**Crystals that contain iodine: calculated band gaps**

The band gaps of 13 crystals that contain iodine were obtained from G0W0@PBE calculations performed with ABINIT and are collected in the table. The crystal structures had been relaxed beforehand with PBEsol. Unlike the other quantities, the mean atomic mass follows from the composition alone and was not obtained from the calculations.

```
crystal          structure  mean atomic mass (u)  band gap (eV)
CaMgAsI               Pmm2                 66.55          2.019
LiI              CsCl type                 66.92          3.429
LiI            zinc blende                 66.92          6.384
LiCuIBr               P3m1                 69.32          2.834
Cu2ICl                P3m1                 72.36          1.072
CsKIBr                P4mm                 94.70          6.163
RbGeI2Br                Cm                 98.36          1.300
CsRbIBr             P4/mmm                106.30          6.009
CsSnI2Br            P4/mmm                117.06          0.641
CsRbI2              P4/mmm                118.04          5.345
Cs2IBr             Heusler                118.16          6.212
TlBiI4                Cmmm                153.49          1.638
TlPbI3    cubic perovskite                158.46          1.723
```

The largest band gap in the table is found for LiI (zinc blende) (6.384 eV), and the smallest for CsSnI2Br (0.641 eV). Within this table, the band gap shows no recognisable trend with the mean atomic mass.